Calculated minimum direct gaps are given for 6 crystals of space group P4_2/mnm. The calculations used LDA and were run in FLEUR. The calculations were performed on structures previously relaxed with r2SCAN. Mean atomic masses in the table are derived from the formulae, not from the calculations.

<table>
<tr><th>crystal</th><th>mean atomic mass (u)</th><th>minimum direct gap (eV)</th></tr>
<tr><td>BeO</td><td>12.5</td><td>7.2</td></tr>
<tr><td>SiC</td><td>20.0</td><td>2.8</td></tr>
<tr><td>MgO</td><td>20.2</td><td>3.4</td></tr>
<tr><td>ZnO</td><td>40.7</td><td>0.7</td></tr>
<tr><td>GaN</td><td>41.9</td><td>1.9</td></tr>
<tr><td>GaP</td><td>50.3</td><td>1.2</td></tr>
</table>

The minimum direct gap and the mean atomic mass broadly move in opposite directions: a larger minimum direct gap usually comes with a lower mean atomic mass. MgO and SiC do not follow this tendency. MgO has the larger minimum direct gap (3.4 eV against 2.8 eV), but its mean atomic mass (20.2 u) is higher than that of SiC (20.0 u). The largest minimum direct gap in the table belongs to BeO (7.2 eV), the smallest to ZnO (0.7 eV).